Collected here are the maximum gap near the Fermi level, maximum shift of a host atom and outward shift of the neighbours of 9 point defects in crystals that contain scandium. None of the values is taken from experiment, since each was obtained in a PBEsol calculation with VASP 6.6.1.

| crystal | crystal structure | defect | max. gap near the Fermi level (eV) | max. shift of a host atom (Å) | mean outward shift of neighbours (Å) |
|---|---|---|---|---|---|
| ScAlIn2N4 | C2/m | Al-on-In antisite, cell of 32 atoms | 1.60 | 0.3 | -0.146 |
| Y3Sc2InN6 | Pm | Sc-on-Y antisite (site 3 of 3), cell of 24 atoms | 0.53 | 0.1 | -0.058 |
| Sc3GaN4 | Pmmm | Sc-on-Ga antisite, cell of 32 atoms | 0.26 | 0.0 | 0.018 |
| Sc2AlInN4 | R-3m | N vacancy (next to 3 In and 3 Sc), cell of 31 atoms | 1.16 | 0.1 | 0.019 |
| LiScO2 | I4_1/amd | O vacancy, cell of 31 atoms | 2.71 | 0.1 | 0.041 |
| ScZnInO4 | R3m | In-on-Sc antisite, +3% biaxial strain in the (0001) plane, cell of 28 atoms | 1.46 | 0.1 | 0.051 |
| ScGa2InO6 | P-3m1 | Ga vacancy, cell of 29 atoms | 2.07 | 0.2 | 0.120 |
| Sc2Al3InN6 | Cm | In-on-Al antisite (site 2 of 3), cell of 36 atoms | 1.75 | 0.1 | 0.121 |
| Y2ScAlO6 | R-3 | Al vacancy, cell of 39 atoms | 3.98 | 0.6 | 0.155 |

As a rule, though not without exceptions, the crystals with a larger maximum gap near the Fermi level are also those with a larger maximum shift of a host atom. One pair that departs from this trend is the O vacancy in LiScO2 and the Al-on-In antisite in ScAlIn2N4. Although the maximum gap near the Fermi level of the O vacancy in LiScO2 is larger (2.71 eV compared with 1.60 eV), its maximum shift of a host atom of 0.1 Å is smaller than the 0.3 Å found for the Al-on-In antisite in ScAlIn2N4.